**Mean nearest-neighbour distance and degree of spin polarisation near the Fermi level of crystals of the Cu3Au type**

The table below lists the mean nearest-neighbour distance and degree of spin polarisation near the Fermi level of 15 crystals of the Cu3Au type, calculated with PBEsol in VASP 6.6.1.

\begin{tabular}{lrr}
\hline
crystal & mean nearest-neighbour distance (Å) & degree of spin polarisation (\%) \\
\hline
CrAl3 & 2.7341 & 3.3 \\
MnPd3 & 2.7245 & 5.3 \\
ZnFe3 & 2.5325 & 7.3 \\
LiFe3 & 2.4657 & 14.0 \\
GdSn3 & 3.2851 & 27.7 \\
Ce3Sn & 3.3108 & 35.1 \\
Al3Mo & 2.7635 & 37.9 \\
ZnNi3 & 2.4909 & 40.3 \\
Mn3Ge & 2.5410 & 62.1 \\
CoPd3 & 2.6858 & 64.3 \\
HfCo3 & 2.5916 & 66.4 \\
Co3Ni & 2.4481 & 72.2 \\
ErTl3 & 3.3210 & 79.6 \\
PrPt3 & 2.9008 & 85.7 \\
ErAl3 & 2.9611 & 86.4 \\
\hline
\end{tabular}

The mean nearest-neighbour distance is largest for ErTl3 and smallest for Co3Ni, at 3.3210 Å and 2.4481 Å respectively. No clear trend connects the mean nearest-neighbour distance with the degree of spin polarisation near the Fermi level for these crystals. With mean nearest-neighbour distance values of 2.5325 Å and 2.5410 Å, ZnFe3 and Mn3Ge are almost equal in this respect. Their degrees of spin polarisation near the Fermi level, 7.3 % and 62.1 %, differ clearly.